We consider here 8 crystals of two elements, whose maximum instantaneous d-shell moment, Sommerfeld coefficient and quasiparticle mass enhancement were computed with PBEsol+DMFT in w2dynamics 1.1.5 on the bands of Quantum ESPRESSO 7.5 and are listed in the table that follows. All structures had been relaxed beforehand at the PBEsol level. The calculations assume a paramagnet at 600 K.

| crystal | structure | max. instantaneous moment of a d shell (μB) | Sommerfeld coefficient γ (mJ/(K²·mol of atoms)) | mass enhancement |
|---|---|---|---|---|
| NiH3 | R-3c | 1.0 | 0.40 | 1.15 |
| NbMo | CsCl type | 1.8 | 1.48 | 1.09 |
| Al3Ni4 | I4/mmm | 1.0 | 1.81 | 1.29 |
| RuW | Pmma | 1.5 | 2.47 | 1.07 |
| Nb2Co7 | C2/m | 1.7 | 6.82 | 1.60 |
| MnFe | R-3m | 2.1 | 7.71 | 1.84 |
| Co5Cu3 | R-3m | 1.7 | 21.73 | 2.59 |
| CoAg | R-3m | 1.8 | 46.80 | 5.72 |

Taken as a whole, the table shows the quasiparticle mass enhancement increasing with the Sommerfeld coefficient, albeit not in every case. Compare RuW with NiH3. With 2.47 mJ/(K²·mol of atoms) against 0.40 mJ/(K²·mol of atoms), RuW has a larger Sommerfeld coefficient, yet its quasiparticle mass enhancement of 1.07 is smaller than the 1.15 of NiH3. Averaged over the 3 crystals that contain cobalt, the Sommerfeld coefficient is 25.12 mJ/(K²·mol of atoms), compared with 2.77 mJ/(K²·mol of atoms) for the others. At 46.80 mJ/(K²·mol of atoms), the Sommerfeld coefficient of CoAg is the largest in the table, whereas that of NiH3, at 0.40 mJ/(K²·mol of atoms), is the smallest.